## Point defects in crystals that contain selenium: calculated change in volume per atom and distance to the site's neighbours

Using GPAW 26.7.0, we computed the change in volume per atom and distance to the site's neighbours of 20 point defects in crystals that contain selenium at the PBEsol level. The results are listed in the table.

| crystal | crystal structure | defect | change in volume (%) | mean distance to neighbours (Å) |
|---|---|---|---|---|
| Zn2SeS | R3m | 25% P | 0.00 | 2.3012 |
| Zn6SeS5 | P3m1 | 20% P | 0.07 | 2.3590 |
| GaCuSeS | P3m1 | 25% As | 0.50 | 2.4112 |
| CdCu2GeSe4 | I-42m | 6.25% As | -0.10 | 2.4181 |
| Zn5SeS4 | R3m | Ga-doped, cell of 40 atoms | 1.16 | 2.4707 |
| Cd3TeSe2 | P6_3mc | Zn-doped, cell of 36 atoms | -1.20 | 2.4914 |
| VCuSeS | Pmm2 | 12.5% Cd | 1.13 | 2.5581 |
| MgZn2CdSe4 | Pm | 12.5% Ga | 1.40 | 2.5710 |
| Zn2HgTe2Se | P3m1 | Ga-doped, cell of 24 atoms | 1.51 | 2.6793 |
| NaCuSe | P4/nmm | Cd-doped, cell of 24 atoms | 4.85 | 2.6843 |
| Sc2Ge3Te3Se3 | C2/m | As-doped, cell of 33 atoms | -0.62 | 2.7301 |
| Ti6SeS5 | P-6m2 | 20% Te | 6.35 | 2.7420 |
| Se | P3_121 | Bi-doped, −2.25% biaxial strain in the (0001) plane, cell of 27 atoms | 0.59 | 2.7447 |
| Zn2CdSe3 | P3m1 | Sb-doped, cell of 24 atoms | 1.70 | 2.7890 |
| CdHgTeSe | P3m1 | 25% Cl | 2.59 | 2.8983 |
| Pb2SeS | R-3m | 25% P, +1.5% biaxial strain in the (0001) plane | -1.28 | 2.9193 |
| CdPb3Se4 | R-3m | In-doped, cell of 32 atoms | -0.87 | 2.9337 |
| SnSe | rock salt | 12.5% Bi | 0.80 | 2.9898 |
| Pb4Te3Se | P4/mmm | 8.33% Sb | -0.66 | 3.1437 |
| TlMo3Se3 | P6_3/m | Ag-doped, cell of 28 atoms | -0.68 | 3.4425 |

Of all entries, the change in volume per atom is largest for Ti6SeS5 with 20% Te, at 6.35 %, and smallest for Pb2SeS with 25% P, at -1.28 %. Within this set, the change in volume per atom and the distance to the site's neighbours show no clear relation to each other. The mean change in volume per atom is -0.94 % among the 3 crystals that contain lead and 1.18 % among the remaining ones.